We calculated the band gaps for 8 crystals of space group Cm that contain carbon using PBE0@PBE in GPAW 26.7.0, and the results are gathered in the table. The crystal structures were relaxed beforehand with PBE, a different method from the one used for the values here. The mean atomic mass column is derived from the formula and is not a computed property.

```
crystal,mean atomic mass (u),band gap (eV)
Si3Pb2C5,55.87,2.202
Si3Sn2C5,38.17,2.518
Si10GeC,30.46,1.508
Si3Ge2C5,28.96,2.962
Si7SnC8,25.71,3.192
Na2LiC3N3O3,14.91,6.680
NaLi2C3N3O3,13.58,6.826
LiCNO,12.24,6.975
```

- Of all entries, LiCNO has the largest band gap (6.975 eV) and Si10GeC has the smallest band gap (1.508 eV).
- By and large, the mean atomic mass and the band gap move in opposite directions here: where the mean atomic mass is higher, the band gap is usually smaller.
- A case that breaks the pattern is Si3Pb2C5. Its mean atomic mass of 55.87 u is higher than the 30.46 u of Si10GeC, and yet its band gap, at 2.202 eV, is larger than the 1.508 eV of Si10GeC.
- The 3 crystals that contain oxygen have a mean band gap of 6.827 eV. The others average 2.476 eV.